For 9 crystals of space group P-6m2 that contain hydrogen, the lattice parameter c and volume per atom were calculated with LDA using GPAW, and the results are collected in the following table.

```
crystal,c (Å),volume per atom (Å³)
CaScGeH,4.1816,18.1
SrScGeH,4.3730,19.5
CaYGeH,4.3769,20.8
BaScGeH,4.5170,21.2
Zn2PH,4.5917,15.2
CaGeH4,4.7245,8.9
CaSnH4,4.9396,10.2
CaPbH4,5.1168,10.9
BaCaH4,5.5784,13.4
```

Of the crystals listed, BaCaH4 has the largest lattice parameter c (5.5784 Å), while the smallest lattice parameter c belongs to CaScGeH (4.1816 Å). The lattice parameter c and the volume per atom broadly move in opposite directions. Where the lattice parameter c is larger, the volume per atom is usually smaller. Comparing BaScGeH with CaScGeH shows a departure from the tendency: BaScGeH has the larger lattice parameter c (4.5170 Å versus 4.1816 Å) but the larger volume per atom (21.2 Å³ versus 18.1 Å³). For CaScGeH 4.1816 Å, SrScGeH 4.3730 Å, BaScGeH 4.5170 Å, each step down the group of the varying element raises the lattice parameter c. Taking the 5 crystals that contain germanium as one group, their mean lattice parameter c comes to 4.4346 Å, against 5.0566 Å for all other crystals in the table.